In this section I turn to 13 films with (110) faces. Their surface energy and mean nearest-neighbour distance, as listed below, come from calculations with PBEsol that I carried out in VASP 6.6.1.

\begin{tabular}{lrrrr}
\hline
crystal & crystal structure & film & surface energy (J/m²) & mean nearest-neighbour distance (Å) \\
\hline
YRh(110) & CsCl type & 9.6 Å & 1.42 & 2.8343 \\
MgCdAg2(110) & Heusler & 4.7 Å & 0.90 & 2.8216 \\
NbAs2(110) & I4/mmm & 7.2 Å & 0.97 & 2.6513 \\
GaInPt(110) & half-Heusler & 6.5 Å & 1.03 & 2.6158 \\
WSiGe(110) & I4mm & 4.6 Å & 2.15 & 2.5328 \\
Ni(110) & fcc & 14.7 Å & 2.69 & 2.4063 \\
NiSi2(110) & fluorite & 5.7 Å & 1.50 & 2.3158 \\
Sc2GaInN4(110) & P4/mmm & 11.2 Å & 1.00 & 2.1497 \\
BAs(110) & zinc blende & 6.8 Å & 1.68 & 2.0233 \\
MgF2(110) & rutile & 9.8 Å & 0.69 & 1.9490 \\
BaO2(110) & I4/mmm & 8.0 Å & 0.44 & 1.8658 \\
CaB6(110) & Pm-3m & 5.8 Å & 3.04 & 1.8370 \\
Li2GeO3(110) & Cmc2\_1 & 14.3 Å & 0.92 & 1.7921 \\
\hline
\end{tabular}

Of the crystals in the table, YRh(110) has the largest mean nearest-neighbour distance, 2.8343 Å, and Li2GeO3(110) the smallest, 1.7921 Å. I can see no clear relation between surface energy and mean nearest-neighbour distance in this table.